### Crystals of three elements: volume per atom, density and formation energy

Here you find calculated volume per atom, density and formation energy for 13 crystals of three elements. The method is PET-OMat-S, and the program is UPET. No calculation is needed for the mean atomic mass. The formula gives it.

| crystal | mean atomic mass (u) | volume per atom (Å³) | density (g/cm³) | formation energy (eV/atom) |
|---|---|---|---|---|
| Ta2Nb3N5 (C2/m) | 71.1 | 11.0 | 10.735 | -0.935 |
| CoNi2Cu3 (Cm) | 61.2 | 11.4 | 8.940 | 0.148 |
| ZrNb2N3 (P4/mmm) | 53.2 | 11.4 | 7.722 | -1.217 |
| Fe3Co4Pt (P4/mmm) | 74.8 | 12.0 | 10.366 | -0.052 |
| Co4SiGe (R-3m) | 56.1 | 12.8 | 7.265 | -0.061 |
| NiIr3Si4 (R3) | 93.5 | 13.1 | 11.803 | -0.548 |
| FeCo3S8 (R-3) | 40.8 | 13.7 | 4.930 | -0.405 |
| HfV3Si4 (Pm) | 55.5 | 14.2 | 6.475 | -0.473 |
| In2Cu3Ag (P3m1) | 88.0 | 17.4 | 8.385 | 0.188 |
| ZnSnAs2 (P-4m2) | 83.5 | 26.3 | 5.271 | -0.186 |
| BaNa2Si4 (Ima2) | 42.2 | 26.8 | 2.616 | -0.157 |
| Ba2ZrS4 (I4/mmm) | 70.6 | 28.3 | 4.135 | -1.913 |
| Cd2SbBr (R-3m) | 106.6 | 29.3 | 6.049 | -0.276 |

Of all crystals in the table, Cd2SbBr has the largest volume per atom (29.3 Å³). Ta2Nb3N5 has the smallest volume per atom (11.0 Å³). Compare the density and volume per atom columns. Mostly, where the density is higher, the volume per atom is smaller. Not all crystals follow it. NiIr3Si4 has a higher density than ZrNb2N3, 11.803 g/cm³ versus 7.722 g/cm³. Its volume per atom, however, is larger: 13.1 Å³ versus 11.4 Å³. Why is NiIr3Si4 denser than ZrNb2N3? Its atoms take more room, but they are heavier on average: 93.5 u against 53.2 u. Density is mean atomic mass divided by volume per atom. So the heavier atoms explain it. Of the crystals listed, 4 contain cobalt. Their volume per atom averages 12.5 Å³, against 19.8 Å³ for the others.